# A look at ionisation energy, electron affinity and minimum direct gap in films that contain caesium

For 9 films that contain caesium, the ionisation energy, electron affinity and minimum direct gap listed here come from calculations with HSE06@PBE, carried out in GPAW. The structures themselves were not optimized in this step but had already been relaxed with PBEsol.

| crystal | crystal structure | film | ionisation energy (eV) | electron affinity (eV) | minimum direct gap (eV) |
|---|---|---|---|---|---|
| CsRbSiI5Br(010) | Imm2 | 4.0 Å | 6.089 | 4.236 | 1.85 |
| CsInSe3(010) | P2_1/c | 11.8 Å | 5.300 | 2.739 | 2.58 |
| Cs2TeCl6(111) | Fm-3m | 12.1 Å | 6.561 | 3.058 | 3.64 |
| Cs2InAgF6(110) | Fm-3m | 6.4 Å | 7.761 | 3.304 | 4.47 |
| CsI(001) | rock salt | 3.8 Å | 6.002 | 1.277 | 4.73 |
| Cs2BrCl(11-20) | R-3m | 5.0 Å | 6.399 | 1.127 | 5.27 |
| CsBiF6(11-20) | R-3 | 12.0 Å | 11.447 | 6.076 | 5.40 |
| CsCNO(100) | Pnma | 11.7 Å | 6.786 | 1.124 | 5.66 |
| CsNbF6(11-20) | R-3 | 12.0 Å | 11.220 | 3.137 | 8.11 |

There is a general trend linking the two properties. Crystals whose minimum direct gap is larger mostly have an ionisation energy that is higher too. Not every crystal follows suit. Although CsI(001) exceeds Cs2TeCl6(111) in minimum direct gap, with 4.73 eV against 3.64 eV, its ionisation energy of 6.002 eV is lower than that of Cs2TeCl6(111), which is 6.561 eV.